Crystals that contain barium: elastic constant C11, elastic constant C44 and mean nearest-neighbour distance

Calculations with SevenNet-0 in SevenNet gave elastic constant C11, elastic constant C44 and mean nearest-neighbour distance for 9 crystals that contain barium, as tabulated below.

| crystal | structure | C11 (GPa) | C44 (GPa) | mean nearest-neighbour distance (Å) |
|---|---|---|---|---|
| Ba3SiO | Pm-3m | 66.1 | 13 | 2.9567 |
| Ba2IN | R-3m | 52.4 | 16 | 3.0474 |
| Ba3HfO5 | I4/mcm | 89.9 | 26 | 2.3184 |
| Ba2GaAuO4 | P4/mmm | 152.1 | 32 | 2.3093 |
| BaLaNi2O6 | P4/mmm | 205.7 | 44 | 2.1157 |
| Ba3CdSb2O9 | P-3m1 | 195.5 | 54 | 2.2120 |
| BaSrZrNbO6 | P4mm | 283.2 | 55 | 2.2382 |
| Ba2TiPbO6 | P4mm | 212.3 | 62 | 2.1649 |
| BaSrTiRuO6 | P4/mmm | 230.8 | 77 | 2.1482 |

Of all entries, BaSrTiRuO6 shows the highest elastic constant C44 and Ba3SiO the lowest: 77 GPa against 13 GPa. Elastic constant C44 generally follows elastic constant C11: crystals whose elastic constant C11 is higher mostly have a higher elastic constant C44. Ba3SiO and Ba2IN run against this tendency. Ba3SiO has the higher elastic constant C11, 66.1 GPa against 52.4 GPa, yet its elastic constant C44 is lower: 13 GPa against 16 GPa.